## Table of Young's modulus and lattice parameter c for crystals of space group P-62m

For 6 crystals of space group P-62m, the Young's modulus and lattice parameter c were calculated with LDA in SIESTA and are given in the table.

\begin{tabular}{lrr}
\hline
crystal & Young's modulus (GPa) & c (Å) \\
\hline
MgAuP & 42 & 3.86 \\
Mg4AsBr5 & 23 & 5.35 \\
Mg4AsBr3Cl2 & 29 & 5.34 \\
MgAgP & 82 & 3.88 \\
NaCaP & 89 & 4.23 \\
Mg4AsCl5 & 27 & 5.07 \\
\hline
\end{tabular}

Where the lattice parameter c is larger, the Young's modulus is usually lower. An exception is NaCaP: its lattice parameter c is larger than that of MgAuP (4.23 Å against 3.86 Å), yet its Young's modulus is higher (89 GPa against 42 GPa). A similar lattice parameter c does not imply a similar Young's modulus: MgAuP and MgAgP have 3.86 Å and 3.88 Å but 42 GPa and 82 GPa. The 3 crystals that contain phosphorus have a mean Young's modulus of 71 GPa, the others one of 26 GPa. The highest Young's modulus in the table is found for NaCaP (89 GPa), the lowest for Mg4AsBr5 (23 GPa).